Reading a table of minimum optical phonon frequency, elastic constant C11, density and elastic constant C33 for crystals of four elements

We calculated the minimum optical phonon frequency, elastic constant C11, density and elastic constant C33 of 9 crystals of four elements with SevenNet-l3i5+D3(BJ), running the calculations in SevenNet. The table gathers the results.

```json
[
  {"crystal": "HfZn2PbO6", "structure": "R3", "min. optical phonon at Γ (cm⁻¹)": 87, "C11 (GPa)": 255.89, "density (g/cm³)": 8.42, "C33 (GPa)": 197},
  {"crystal": "MgHf2CdO6", "structure": "R3", "min. optical phonon at Γ (cm⁻¹)": 106, "C11 (GPa)": 274.15, "density (g/cm³)": 7.96, "C33 (GPa)": 180},
  {"crystal": "LuScBr2O2", "structure": "P4mm", "min. optical phonon at Γ (cm⁻¹)": 44, "C11 (GPa)": 155.16, "density (g/cm³)": 6.09, "C33 (GPa)": 39},
  {"crystal": "AlInCdO4", "structure": "R3m", "min. optical phonon at Γ (cm⁻¹)": 68, "C11 (GPa)": 208.45, "density (g/cm³)": 6.05, "C33 (GPa)": 290},
  {"crystal": "AlGa2InO6", "structure": "P-3m1", "min. optical phonon at Γ (cm⁻¹)": 95, "C11 (GPa)": 280.84, "density (g/cm³)": 5.79, "C33 (GPa)": 301},
  {"crystal": "LuScAl2O6", "structure": "P-3m1", "min. optical phonon at Γ (cm⁻¹)": 104, "C11 (GPa)": 292.90, "density (g/cm³)": 5.69, "C33 (GPa)": 289},
  {"crystal": "LaScNb2O8", "structure": "I-4", "min. optical phonon at Γ (cm⁻¹)": 91, "C11 (GPa)": 210.41, "density (g/cm³)": 5.45, "C33 (GPa)": 180},
  {"crystal": "Zr2BrN2Cl", "structure": "R3m", "min. optical phonon at Γ (cm⁻¹)": 86, "C11 (GPa)": 161.32, "density (g/cm³)": 5.00, "C33 (GPa)": 47},
  {"crystal": "Mg2TiGeO6", "structure": "R3", "min. optical phonon at Γ (cm⁻¹)": 187, "C11 (GPa)": 325.01, "density (g/cm³)": 4.36, "C33 (GPa)": 267}
]
```

- For elastic constant C11, the table runs from 155.16 GPa for LuScBr2O2 up to 325.01 GPa for Mg2TiGeO6.
- Sort the rows by minimum optical phonon frequency and the elastic constant C11 mostly climbs along with it, so a higher minimum optical phonon frequency usually means a higher elastic constant C11.
- MgHf2CdO6 and AlGa2InO6 run against this tendency. MgHf2CdO6 has the higher minimum optical phonon frequency of the two (106 cm⁻¹ and 95 cm⁻¹), while its elastic constant C11 is lower (274.15 GPa and 280.84 GPa).
- A close match in minimum optical phonon frequency does not mean a close match in elastic constant C11. With 87 cm⁻¹ and 86 cm⁻¹, HfZn2PbO6 and Zr2BrN2Cl are nearly equal in minimum optical phonon frequency, yet their elastic constant C11 is 255.89 GPa and 161.32 GPa.